**Crystals of four elements and their calculated density of states near the Fermi level, formation energy and mean nearest-neighbour distance**

Calculations with SG4 in VASP 6.6.1 have given us the density of states near the Fermi level, formation energy and mean nearest-neighbour distance of 9 crystals of four elements, which are set out in the table below. The column for mean atomic mass is derived from the formulas alone and required no calculation.

```
crystal     structure  DOS within 0.2 eV of the Fermi level (states/eV per atom)  formation energy (eV/atom)  mean atomic mass (u)  mean nearest-neighbour distance (Å)
TaV2MoGe2        P4mm                                                       0.75                     -0.3384                  87.3                                2.552
ZrTa3Si3Ge         Pm                                                       0.52                     -0.5764                  98.9                                2.521
InAu2SnSb        P3m1                                                       0.43                     -0.0992                 149.8                                2.801
ZrTaV2Ge2        P4mm                                                       0.43                     -0.6246                  86.6                                2.598
HfTaV2Ge2        P4mm                                                       0.40                     -0.6031                 101.1                                2.592
ZrTi3Si3Ge         Pm                                                       0.37                     -0.8879                  49.0                                2.510
CuAgPdSn         Pmmm                                                       0.37                     -0.2143                  99.1                                2.758
ZrHf3Si3Ge         Pm                                                       0.27                     -0.9452                  97.9                                2.574
In3AgSe2N2      P-4m2                                                       0.17                     -0.0473                  79.8                                2.339
```

The mean nearest-neighbour distance ranges from 2.339 Å for In3AgSe2N2 up to 2.801 Å for InAu2SnSb. The table suggests that a larger mean nearest-neighbour distance goes, more often than not, with a higher mean atomic mass. Against this trend, ZrTaV2Ge2 combines a larger mean nearest-neighbour distance than ZrTa3Si3Ge (2.598 Å versus 2.521 Å) with a mean atomic mass that is lower (86.6 u versus 98.9 u). ZrTa3Si3Ge and ZrTi3Si3Ge have almost the same mean nearest-neighbour distance (2.521 Å and 2.510 Å), yet their mean atomic mass differs clearly, at 98.9 u and 49.0 u.